# Computed distance to the site's neighbours and change in volume per atom for point defects in crystals that contain tellurium

Listed here are distance to the site's neighbours and change in volume per atom for 11 point defects in crystals that contain tellurium. The values were obtained from calculations with PET-OMat-S in UPET.

| crystal | crystal structure | defect | mean distance to neighbours (Å) | change in volume (%) |
|---|---|---|---|---|
| ZnHg2Te3 | Imm2 | 6.67% Bi | 2.786 | 0.61 |
| CdTe | wurtzite | 12.5% Bi, −3% biaxial strain in the (0001) plane | 2.855 | 1.09 |
| Mg4TeS3 | P3m1 | 16.7% Cl | 2.740 | 3.15 |
| ZnCdTeSe | P3m1 | 12.5% Sb | 2.713 | -0.22 |
| Mg2CdHgTe4 | P3m1 | Ga-doped, cell of 32 atoms | 2.733 | -0.64 |
| CdSnPb4Te6 | P-3m1 | Sb-doped, cell of 36 atoms | 3.151 | 0.45 |
| ZnTe | zinc blende | C-doped, cell of 32 atoms | 2.472 | -1.61 |
| Zn2TeSe | R3m | As-doped, cell of 28 atoms | 2.432 | 0.07 |
| NiPd5Te6 | P-3m1 | 5.56% Bi | 2.868 | 0.29 |
| Hf2TeS3 | Ima2 | Al-doped, cell of 24 atoms | 2.461 | -2.03 |
| Mg2ZnCdTe4 | P3m1 | In-doped, cell of 32 atoms | 2.947 | 2.05 |

Of the listed crystals, Mg4TeS3 with 16.7% Cl has the largest change in volume per atom, at 3.15 %, and Al-doped Hf2TeS3 the smallest, at -2.03 %. In general, the change in volume per atom is larger where the distance to the site's neighbours is larger. An exception is seen for Sb-doped CdSnPb4Te6 and Mg4TeS3 with 16.7% Cl: Sb-doped CdSnPb4Te6 has the larger distance to the site's neighbours of the two (3.151 Å against 2.740 Å), yet its change in volume per atom is smaller (0.45 % against 3.15 %). The crystals Mg4TeS3 with 16.7% Cl and ZnCdTeSe with 12.5% Sb have nearly the same distance to the site's neighbours (2.740 Å and 2.713 Å) but clearly different values of change in volume per atom (3.15 % and -0.22 %).